# Density and volume per atom of crystals of space group Pmm2

Using PBE in VASP 6.6.1, we computed the density and volume per atom of 11 crystals of space group Pmm2. The table summarizes what came out. Unlike the other columns, the mean atomic mass needs no calculation, since the formula alone determines it.

| crystal | density (g/cm³) | volume per atom (Å³) | mean atomic mass (u) |
|---|---|---|---|
| La2Pt2SiGe | 9.32 | 22.82 | 128.12 |
| LuHfNbAl | 9.36 | 20.98 | 118.34 |
| CsInTeSe | 4.21 | 44.82 | 113.58 |
| ScGeBiTe2Se2 | 5.81 | 30.22 | 105.67 |
| CuAg2Sn | 9.22 | 17.92 | 99.50 |
| Cd8Te3Se3S2 | 6.11 | 26.88 | 98.94 |
| Zn3CdTe3S | 5.28 | 28.42 | 90.43 |
| Ti2Nb3Mo3 | 8.22 | 16.73 | 82.79 |
| VCrW2N4 | 11.63 | 9.40 | 65.83 |
| Zr2TiTaSi4 | 6.52 | 16.67 | 65.45 |
| Hf2Ti3Nb3Si8 | 6.55 | 15.92 | 62.75 |

The largest volume per atom in the table belongs to CsInTeSe, and the smallest volume per atom belongs to VCrW2N4. Sorting by density and by volume per atom gives broadly opposite orders, since crystals with a higher density tend to have a smaller volume per atom. La2Pt2SiGe and Zr2TiTaSi4 go against this tendency. The density of La2Pt2SiGe (9.32 g/cm³) is higher than that of Zr2TiTaSi4 (6.52 g/cm³), yet its volume per atom (22.82 Å³) is larger than the volume per atom of Zr2TiTaSi4 (16.67 Å³). Why is La2Pt2SiGe denser than Zr2TiTaSi4 when its volume per atom is larger? Its atoms are heavier on average, at 128.12 u compared with 65.45 u, and with density being mean atomic mass over volume per atom, the mass difference wins. A second exception is LuHfNbAl, which has a higher density than Hf2Ti3Nb3Si8 (9.36 g/cm³ against 6.55 g/cm³), yet its volume per atom is larger than that of Hf2Ti3Nb3Si8 (20.98 Å³ against 15.92 Å³). Density equals mean atomic mass divided by volume per atom. For LuHfNbAl the volume per atom is larger than for Hf2Ti3Nb3Si8, but the mean atomic mass is 118.34 u against 62.75 u. The heavier atoms are enough to make LuHfNbAl the denser crystal. Group the rows into the 4 crystals that contain tellurium and the rest. The first group has a mean volume per atom of 32.59 Å³, the second a mean of 17.21 Å³.

Expect PBE volumes to be a little too large and the corresponding densities a little too small.